# Poisson's ratio, lattice parameter b, transverse speed of sound and volume per atom of crystals of space group Cmmm

Each row is one of 9 crystals of space group Cmmm. The columns give the Poisson's ratio, lattice parameter b, transverse speed of sound and volume per atom. These are calculated values (LDA, the unnamed code).

| crystal | Poisson's ratio | b (Å) | transverse speed of sound (km/s) | volume per atom (Å³) |
|---|---|---|---|---|
| ZrSi3O8 | 0.259 | 6.2436 | 5.80 | 8.8 |
| ZrGe3O8 | 0.283 | 6.4276 | 4.47 | 10.0 |
| ZrHf3O8 | 0.306 | 6.7851 | 3.49 | 12.2 |
| ZrNb3O8 | 0.367 | 6.8680 | 3.55 | 11.7 |
| HfWO4 | 0.374 | 6.8921 | 2.68 | 11.6 |
| WMoO4 | 0.291 | 6.9341 | 4.16 | 10.7 |
| Al3Fe5 | 0.257 | 7.8865 | 4.37 | 10.8 |
| WSiGe | 0.178 | 7.9500 | 3.98 | 13.9 |
| Al2CoCu | 0.273 | 8.3889 | 3.81 | 13.6 |

- Crystals with a higher transverse speed of sound tend to have a lower Poisson's ratio.
- Take ZrGe3O8 and WSiGe. The transverse speed of sound of ZrGe3O8 is higher (4.47 km/s vs. 3.98 km/s), but its Poisson's ratio is higher (0.283 vs. 0.178). This goes against the trend.
- HfWO4 has the lowest transverse speed of sound of all entries. ZrSi3O8 has the highest transverse speed of sound.